**A look at the Young's modulus, density and volume per atom of crystals that contain nitrogen**

What follows is a table of Young's modulus, density and volume per atom for 9 crystals that contain nitrogen, all of it calculated with PBEsol in the unnamed code.

| crystal | structure | Young's modulus (GPa) | density (g/cm³) | volume per atom (Å³) |
|---|---|---|---|---|
| AlGa3In2N6 | P31m | 219 | 6.101 | 12.47 |
| Zr2W3N5 | P-6m2 | 466 | 12.397 | 10.77 |
| Sc2AlN3 | P2_1/m | 379 | 4.297 | 10.24 |
| Sc2InN3 | P4/mmm | 326 | 5.861 | 11.65 |
| Sc5GaN6 | P-3m1 | 342 | 4.830 | 10.85 |
| Mg2TaN3 | C2/m | 344 | 7.272 | 10.34 |
| YAlN2 | P-6m2 | 143 | 4.324 | 13.82 |
| Zr3HfTi2N6 | Cm | 419 | 7.986 | 10.95 |
| HfTi2VN4 | Pmm2 | 388 | 8.215 | 9.63 |

The highest Young's modulus in the table belongs to Zr2W3N5, at 466 GPa, and the lowest to YAlN2, at 143 GPa. Crystals with a higher Young's modulus mostly turn out to have a smaller volume per atom. The rule does not hold for Zr3HfTi2N6 compared with Mg2TaN3. Its Young's modulus is higher (419 GPa versus 344 GPa), but its volume per atom is larger (10.95 Å³ versus 10.34 Å³). Averaging the Young's modulus gives 247 GPa for the 3 crystals that contain aluminium and 381 GPa for all the others.